# Calculated maximum shift of a host atom and gap between filled and empty levels for point defects in crystals that contain oxygen

Below you'll find maximum shift of a host atom and gap between filled and empty levels for 10 point defects in crystals that contain oxygen. These are calculated values. I used CP2K with PBE+D3.

<table>
<tr><th>crystal</th><th>crystal structure</th><th>defect</th><th>max. shift of a host atom (Å)</th><th>gap between filled and empty levels (eV)</th></tr>
<tr><td>LiGeBO4</td><td>I-4</td><td>Cu interstitial, cell of 36 atoms</td><td>0.079</td><td>0.0</td></tr>
<tr><td>La2SO2</td><td>P-3m1</td><td>S vacancy, cell of 29 atoms</td><td>0.022</td><td>0.4</td></tr>
<tr><td>TeO2</td><td>P4_32_12</td><td>Te vacancy, cell of 23 atoms</td><td>0.778</td><td>0.5</td></tr>
<tr><td>SnO2</td><td>P4_2/mnm</td><td>O interstitial, cell of 25 atoms</td><td>0.733</td><td>0.5</td></tr>
<tr><td>SiGeSn2O8</td><td>C2/m</td><td>Si-on-Sn antisite, cell of 36 atoms</td><td>0.237</td><td>0.8</td></tr>
<tr><td>GeO2</td><td>P4_2/mnm</td><td>O vacancy, cell of 23 atoms</td><td>0.107</td><td>1.1</td></tr>
<tr><td>MgZn3O4</td><td>Pm-3m</td><td>Mg-on-Zn antisite, cell of 32 atoms</td><td>0.025</td><td>1.1</td></tr>
<tr><td>SnO</td><td>–</td><td>O vacancy, sheet, cell of 35 atoms</td><td>0.297</td><td>1.4</td></tr>
<tr><td>Si2SnO6</td><td>C2</td><td>O vacancy (site 2 of 3), cell of 35 atoms</td><td>0.432</td><td>3.0</td></tr>
<tr><td>SiGeO4</td><td>Pc</td><td>Ge-on-Si antisite, cell of 24 atoms</td><td>0.161</td><td>4.0</td></tr>
</table>

For gap between filled and empty levels, the Ge-on-Si antisite in SiGeO4 is at the top with 4.0 eV. The Cu interstitial in LiGeBO4 is at the bottom with 0.0 eV. I see no clear link between maximum shift of a host atom and gap between filled and empty levels in this table. Group the crystals by whether they contain silicon. The 3 that do have a mean gap between filled and empty levels of 2.6 eV. The others come to 0.7 eV.